## Crystals of space group Amm2: effective hole mass, mean nearest-neighbour distance and minimum direct gap

Table contents: effective hole mass, mean nearest-neighbour distance and minimum direct gap of 7 crystals of space group Amm2, from r2SCAN calculations performed with VASP.

\begin{tabular}{lrrr}
\hline
crystal & hole mass (mₑ) & mean nearest-neighbour distance (Å) & minimum direct gap (eV) \\
\hline
MgCd3Se4 & 0.4 & 2.6171 & 1.45 \\
TaPb2BiO6 & 0.6 & 2.0728 & 2.24 \\
HfSi3C4 & 1.4 & 1.9192 & 1.95 \\
Li5PS4Cl2 & 1.5 & 2.2190 & 3.25 \\
Ba3SrTi2O8 & 1.5 & 2.1813 & 2.37 \\
KHf2BiO6 & 1.8 & 2.1291 & 4.43 \\
KScHf2O6 & 1.8 & 2.0849 & 4.13 \\
\hline
\end{tabular}

The largest mean nearest-neighbour distance is found for MgCd3Se4, the smallest mean nearest-neighbour distance for HfSi3C4. The data give no consistent trend linking effective hole mass to mean nearest-neighbour distance. For TaPb2BiO6 and KScHf2O6, mean nearest-neighbour distance agrees closely (2.0728 Å against 2.0849 Å), but effective hole mass does not (0.6 mₑ against 1.8 mₑ).